### Comparison of maximum shift of a host atom, maximum gap near the Fermi level and outward shift of the neighbours across point defects in crystals that contain silicon

This page collects the maximum shift of a host atom, maximum gap near the Fermi level and outward shift of the neighbours of 16 point defects in crystals that contain silicon, as calculated with GFN1-xTB in tblite 0.8.0.

| crystal | crystal structure | defect | max. shift of a host atom (Å) | max. gap near the Fermi level (eV) | mean outward shift of neighbours (Å) |
|---|---|---|---|---|---|
| Si2GeN4 | Cc | Si-on-Ge antisite, cell of 28 atoms | 0.13 | 3.445 | -0.12 |
| Si3Ge | R3m | Si-on-Ge antisite, cell of 28 atoms | 0.06 | 0.366 | -0.06 |
| Si2Ge | C2/m | Si-on-Ge antisite (next to 1 Ge and 3 Si), cell of 24 atoms | 0.05 | 0.358 | -0.05 |
| Si3Ge2 | R3m | Si-on-Ge antisite (next to 4 Ge), cell of 40 atoms | 0.04 | 0.391 | -0.03 |
| SiGe5 | Cm | Si-on-Ge antisite (site 3 of 5), +1.5% biaxial strain in the (11-20) plane, cell of 24 atoms | 0.03 | 0.245 | -0.03 |
| SiGe4 | C2/m | Si-on-Ge antisite (site 4 of 4), cell of 30 atoms | 0.03 | 0.306 | -0.03 |
| SiGe | Cm | Ge-on-Si antisite (site 4 of 5), cell of 30 atoms | 0.05 | 0.306 | 0.04 |
| Si7Ge3 | Cm | Ge-on-Si antisite (site 7 of 7), cell of 30 atoms | 0.05 | 0.409 | 0.05 |
| Si7Ge5 | P3m1 | Ge-on-Si antisite (site 4 of 7), cell of 48 atoms | 0.05 | 0.349 | 0.05 |
| Si3C5 | P-43m | C vacancy (next to 1 C), cell of 31 atoms | 0.22 | 0.709 | 0.07 |
| Si5GeN8 | Pm | Ge-on-Si antisite (site 2 of 5), cell of 28 atoms | 0.13 | 4.026 | 0.11 |
| Si4SnC5 | R3m | Sn-on-Si antisite (site 4 of 4), cell of 40 atoms | 0.18 | 1.983 | 0.18 |
| Si5SnC6 | P3m1 | Sn-on-Si antisite (site 4 of 5), cell of 48 atoms | 0.18 | 1.696 | 0.18 |
| Si3SnC4 | P-43m | Sn-on-Si antisite, cell of 64 atoms | 0.20 | 2.046 | 0.20 |
| SiC3 | P-4m2 | Si-on-C antisite (next to 2 C and 2 Si), +1% biaxial strain in the (001) plane, cell of 32 atoms | 0.26 | 1.173 | 0.24 |
| Si7SnC8 | Pm | Si vacancy (site 7 of 7), cell of 31 atoms | 0.49 | 1.382 | 0.33 |

In this set, the Si-on-Ge antisite in SiGe5 has the smallest maximum gap near the Fermi level, at 0.245 eV, and the Ge-on-Si antisite in Si5GeN8 the largest maximum gap near the Fermi level, at 4.026 eV. A larger maximum gap near the Fermi level tends to go with a larger maximum shift of a host atom, although not in every case. Comparing the Ge-on-Si antisite in Si5GeN8 and the Si-on-C antisite in SiC3 shows an exception. The maximum gap near the Fermi level is larger for the Ge-on-Si antisite in Si5GeN8 (4.026 eV) than for the Si-on-C antisite in SiC3 (1.173 eV). The maximum shift of a host atom, however, is smaller for the Ge-on-Si antisite in Si5GeN8 (0.13 Å) than for the Si-on-C antisite in SiC3 (0.26 Å).